Computed minimum optical phonon frequency and band gap for crystals of four elements

For 8 crystals of four elements, the table gives the minimum optical phonon frequency and band gap as rVV10 calculations in the unnamed plane-wave code yield them.

| crystal | structure | min. optical phonon at Γ (cm⁻¹) | band gap (eV) |
|---|---|---|---|
| Hf2Sn2SeS7 | P3m1 | 17 | 0.6 |
| Zr2Sn2SeS7 | P3m1 | 19 | 0.6 |
| SrPbPCl | Pmm2 | -32 | 0.3 |
| BaPbAsCl | Pmm2 | 19 | 0.0 |
| SrPbPBr | Pmm2 | -31 | 0.2 |
| BaPbNCl | Pmm2 | -58 | 0.0 |
| H2C11OF4 | P-1 | 35 | 1.7 |
| H2C4SN | P2_1/c | 36 | 2.8 |

As a rule, the crystals with the larger band gap also show the higher minimum optical phonon frequency. One exception involves SrPbPCl and BaPbAsCl. Although SrPbPCl has the larger band gap, with 0.3 eV against 0.0 eV, its minimum optical phonon frequency of -32 cm⁻¹ is lower than that of BaPbAsCl, 19 cm⁻¹. Of the crystals in the table, 4 contain lead. Their mean band gap is 0.1 eV, against 1.4 eV for the remainder.

Negative values in this table denote imaginary phonon frequencies. Where one appears, the structure is not stable in this form.